**A comparison of formation energy and mean nearest-neighbour distance in crystals that contain niobium**

The table gives calculated values of the formation energy and mean nearest-neighbour distance for 7 crystals that contain niobium. The calculations were done in CP2K with PBE. The mean atomic mass in the table is not a result of the calculations. It follows directly from the formula of each crystal.

| crystal | formation energy (eV/atom) | mean atomic mass (u) | mean nearest-neighbour distance (Å) |
|---|---|---|---|
| Nb4Zn2Al6AgSi3 (Pmm2) | −0.263 | 54 | 2.6477 |
| Nb3B2 (P4/mbm) | −0.684 | 60 | 2.2308 |
| Ca2NbBiO6 (P4/mmm) | −2.073 | 48 | 2.2394 |
| ZrNbPb2O6 (Pmm2) | −2.205 | 69 | 2.1428 |
| ScNbPb2O6 (Pmm2) | −2.282 | 65 | 2.0472 |
| NaNbO3 (R-3) | −2.496 | 33 | 2.0055 |
| HfNbO4 (Cmmm) | −2.984 | 56 | 2.0653 |

Looking at the formation energy, the two ends of the range are Nb4Zn2Al6AgSi3 with −0.263 eV/atom and HfNbO4 with −2.984 eV/atom. The formation energy and the mean nearest-neighbour distance seem to follow each other: in most cases, a crystal with a higher formation energy also has a larger mean nearest-neighbour distance. Nb3B2 and Ca2NbBiO6 go against this tendency. Nb3B2 has the higher formation energy of the two (−0.684 eV/atom against −2.073 eV/atom), but its mean nearest-neighbour distance (2.2308 Å) is smaller than that of Ca2NbBiO6 (2.2394 Å).